**Computed ionisation energy, electron affinity and band gap for films that contain lead**

We calculated the ionisation energy, electron affinity and band gap of 9 films that contain lead using HSE06@PBE as implemented in GPAW. The table below collects the values. The calculations started from structures that had already been relaxed with r2SCAN.

| crystal | crystal structure | film | ionisation energy (eV) | electron affinity (eV) | band gap (eV) |
|---|---|---|---|---|---|
| PbTe(001) | rock salt | 12.9 Å | 4.81 | 3.4 | 1.438 |
| MgPbS2(010) | Pmmn | 8.5 Å | 4.92 | 3.0 | 1.943 |
| PbSe(110) | rock salt | 8.6 Å | 5.06 | 3.4 | 1.680 |
| CdPbSe2(10-10) | P6_3mc | 3.7 Å | 5.52 | 3.6 | 1.882 |
| HgPbS2(11-20) | R3m | 4.1 Å | 5.74 | 3.0 | 2.728 |
| PbSO3(010) | P2_1/m | 10.6 Å | 6.87 | 2.7 | 4.147 |
| PbHBrO(100) | Pnma | 7.3 Å | 7.24 | 3.4 | 3.876 |
| PbF2(001) | Pnma | 15.3 Å | 7.30 | 1.7 | 5.623 |
| PbSbAsO6(11-20) | P312 | 10.4 Å | 8.15 | 4.1 | 4.039 |

The band gap and the ionisation energy tended to go up together in this table. A counterexample came from MgPbS2(010) and PbSe(110): with 1.943 eV the band gap of MgPbS2(010) was larger than the 1.680 eV of PbSe(110), but its ionisation energy of 4.92 eV was lower than 5.06 eV. Averaged over the 3 crystals that contain oxygen, the band gap came to 4.021 eV. For the others it was 2.549 eV.